Work function, density of states near the Fermi level and mean nearest-neighbour distance for films that contain tantalum

Below are 15 films that contain tantalum with their work function, density of states near the Fermi level and mean nearest-neighbour distance. Each value was computed in the unnamed plane-wave code at the r2SCAN level.

| crystal | crystal structure | film | work function (eV) | DOS within 0.2 eV of the Fermi level (states/eV per atom) | mean nearest-neighbour distance (Å) |
|---|---|---|---|---|---|
| Ta8Au(001) | I4/mmm | 6.8 Å | 4.1 | 1.03 | 2.76 |
| Ta8Co(110) | I4/mmm | 20.3 Å | 4.9 | 0.91 | 2.74 |
| TaNb(010) | Cmmm | 4.6 Å | 4.6 | 1.35 | 2.70 |
| Ta3WMo2(101) | P4/mmm | 9.1 Å | 3.8 | 0.80 | 2.69 |
| Ta6Al7(10-11) | – | 13 Å, Al at the surface | 4.0 | 0.60 | 2.63 |
| TaNb3Ru4(010) | – | 12 Å, Nb at the surface | 4.4 | 0.81 | 2.63 |
| Hf13Ta2Si10(101) | – | 8 Å, Ta at the surface | 4.0 | 0.65 | 2.59 |
| HfTa2Si6(001) | C222 | 19.9 Å | 4.1 | 0.38 | 2.58 |
| TaNb2VRu4(010) | – | 12 Å, V at the surface | 4.7 | 0.80 | 2.57 |
| TiTaSi4(100) | Amm2 | 3.5 Å | 4.7 | 0.73 | 2.44 |
| TaAsP(010) | C2/m | 8.3 Å | 4.7 | 0.34 | 2.44 |
| Ta6SiC5(100) | – | 10 Å, Ta at the surface | 3.8 | 0.33 | 2.16 |
| Ta2VC3(010) | Immm | 10.9 Å | 3.8 | 0.44 | 2.12 |
| TaNbC2(11-20) | P-6m2 | 9.2 Å | 4.0 | 0.31 | 2.09 |
| TaWC(11-20) | P3m1 | 4.6 Å | 3.8 | 0.70 | 2.08 |

A larger mean nearest-neighbour distance usually goes with a higher density of states near the Fermi level in this table. Compare TaAsP(010) and TaWC(11-20). TaAsP(010) has the larger mean nearest-neighbour distance, 2.44 Å against 2.08 Å. Its density of states near the Fermi level, 0.34 states/eV per atom, is still lower than the 0.70 states/eV per atom of TaWC(11-20). The mean nearest-neighbour distance is largest for Ta8Au(001) and smallest for TaWC(11-20). The two values are 2.76 Å and 2.08 Å.